### Computed work function and density of states near the Fermi level across films that contain hafnium

For 12 films that contain hafnium, the work function and density of states near the Fermi level were calculated with LDA using SIESTA. The results are given below. All structures were relaxed with r2SCAN before these calculations.

```
crystal           crystal structure    film  work function (eV)  DOS within 0.2 eV of the Fermi level (states/eV per atom)
HfNbC2(11-20)                 P-6m2   9.6 Å                 3.4                                                      0.617
Zr5HfAgAu2(100)                Fmm2   6.9 Å                 3.4                                                      1.437
HfTa2Si6(001)                  C222  19.9 Å                 4.2                                                      0.419
Hf2NbC3(001)                 I4/mmm  20.4 Å                 3.7                                                      0.234
Hf4BiAsP2(11-20)              P-6m2   9.3 Å                 4.1                                                      0.422
Hf2TiC3(10-10)                P-3m1  11.1 Å                 3.6                                                      0.439
Hf2Si(100)                   I4/mcm   9.8 Å                 2.8                                                      0.688
Hf2Al3(100)                    Fdd2   7.1 Å                 3.9                                                      0.826
Y4HfN5(110)                    I4/m  21.3 Å                 1.3                                                      0.152
HfNbO4(100)                 P-42_1m   4.8 Å                 3.9                                                      0.416
Hf4CN(010)                     Cmmm   7.5 Å                 3.0                                                      0.847
ZrHf3N4(010)                   C2/m   6.4 Å                 3.1                                                      0.481
```

At 4.2 eV, the work function of HfTa2Si6(001) is the largest in the set. That of Y4HfN5(110), 1.3 eV, is the smallest. Within this set, the work function does not follow the density of states near the Fermi level in any clear way. Averaged over the 3 crystals that contain nitrogen, the work function is 2.5 eV, against 3.7 eV for the rest.